Band gaps of crystals of space group Pm

Below are the band gaps of 19 crystals of space group Pm. The calculations used PBE0 as implemented in VASP 6.6.1. Before the calculations, each structure was relaxed using r2SCAN. No calculation is needed for the mean atomic mass, since the formula determines it.

| crystal | mean atomic mass (u) | band gap (eV) |
|---|---|---|
| Cd3HgSe4 | 107 | 1.76 |
| AlIn5As5P | 84 | 1.43 |
| Mg3Cd3Te4S2 | 82 | 2.38 |
| Mg2BeCd2HgSe6 | 80 | 2.75 |
| ScAlGaInAs4 | 70 | 2.03 |
| Al3GaSb3P | 68 | 1.81 |
| WPbO5 | 67 | 2.95 |
| Hf2WMoO10 | 57 | 2.80 |
| AlIn2P2N | 55 | 1.18 |
| HfMoO5 | 51 | 2.85 |
| WGeO5 | 48 | 3.06 |
| NaAuH2S2 | 48 | 2.85 |
| SiGe5P8 | 46 | 1.11 |
| Al2GaInP4 | 45 | 2.99 |
| MgCdO2 | 42 | 2.76 |
| Mg3ZnSeS3 | 39 | 4.45 |
| ScAl2GaP4 | 37 | 2.99 |
| HfTi2SiO8 | 36 | 4.10 |
| ScAl3Ga4N8 | 32 | 4.71 |

ScAl3Ga4N8 has the largest band gap in the table, 4.71 eV, and SiGe5P8 has the smallest band gap, 1.11 eV. There is a tendency for the mean atomic mass to be lower when the band gap is larger. The tendency does not hold for Mg2BeCd2HgSe6 and SiGe5P8. Although Mg2BeCd2HgSe6 has a larger band gap (2.75 eV against 1.11 eV), its mean atomic mass of 80 u is higher than the 46 u of SiGe5P8. Similar band gaps do not guarantee similar mean atomic masses: Mg2BeCd2HgSe6 has 2.75 eV and 80 u, MgCdO2 has 2.76 eV and 42 u.